Calculated maximum atomic spin moment, gap between filled and empty levels and change in volume per atom for 11 point defects in crystals that contain rubidium are tabulated here. Method: PBEsol, program: unnamed code.

```
crystal     crystal structure                      defect  max. spin moment of an atom (μB)  gap between filled and empty levels (eV)  change in volume (%)
CsRbIn2Te4                 C2  As-doped, cell of 32 atoms                               0.3                                     0.149                −1.791
RbLaS2                   R-3m  As-doped, cell of 28 atoms                               0.4                                     0.000                 1.068
Rb2MnCl6                Fm-3m   O-doped, cell of 36 atoms                               2.8                                     0.000                −0.706
Rb3Cr2Cl9            P6_3/mmc  Se-doped, cell of 28 atoms                               2.5                                     0.252                 0.420
RbCOF3                 P2_1/c   N-doped, cell of 24 atoms                               0.4                                     0.631                 1.425
RbKAl2F8                 Cmmm  Ge-doped, cell of 24 atoms                               0.2                                     0.249                 4.705
Rb2SnCl6                Fm-3m  Bi-doped, cell of 36 atoms                               0.1                                     0.064                 1.250
Rb3As5O9                 P31m  Si-doped, cell of 34 atoms                               0.1                                     1.503                −2.623
RbBF4                    Cmcm  Zn-doped, cell of 36 atoms                               0.3                                     0.619                −0.241
RbKAs2F12                 P-1  Ge-doped, cell of 32 atoms                               0.1                                     0.100                 0.665
Rb2IBrO6                  R3m                     4.17% N                               0.6                                     0.434                 0.448
```

No clear link between the gap between filled and empty levels and the change in volume per atom is visible here. Mean change in volume per atom: 1.639 % for the 4 crystals that contain fluorine, −0.276 % for the rest.